The volume per atom and density shown in the table for 13 crystals of space group P6_3/mmc are not measured but computed, using rSCAN as implemented in VASP. Mean atomic mass is included for comparison, but it comes from the formula and not from the calculations.

| crystal | mean atomic mass (u) | volume per atom (Å³) | density (g/cm³) |
|---|---|---|---|
| ScN | 29.5 | 13.427 | 3.6 |
| Ge | 72.6 | 22.974 | 5.2 |
| Si | 28.1 | 20.055 | 2.3 |
| RbCdBr3 | 87.5 | 33.953 | 4.3 |
| Cr2GeC | 47.2 | 10.984 | 7.1 |
| Ag3Sb | 111.3 | 21.000 | 8.8 |
| Li3As | 23.9 | 15.985 | 2.5 |
| TaSn | 149.8 | 27.327 | 9.1 |
| W2GeC | 113.1 | 13.243 | 14.2 |
| CaIn2 | 89.9 | 27.102 | 5.5 |
| Ru3W | 121.8 | 13.995 | 14.4 |
| Sn | 118.7 | 35.447 | 5.6 |
| Ag3As | 99.6 | 18.852 | 8.8 |

The density ranges from 2.3 g/cm³ for Si up to 14.4 g/cm³ for Ru3W, so these two crystals mark the lowest and the highest density in the table. Crystals with a higher density tend to have a higher mean atomic mass as well, although this is a tendency rather than a strict rule. Ag3As and Sn run against this tendency. Ag3As has the higher density (8.8 g/cm³ against 5.6 g/cm³), while its mean atomic mass of 99.6 u is lower than the 118.7 u of Sn. Sn is the less dense of the two even though its atoms are heavier. The reason is that they take up more room, with a volume per atom of 35.447 Å³ against 18.852 Å³ for Ag3As. Since density is the mean atomic mass divided by the volume per atom, the extra volume more than cancels the extra mass.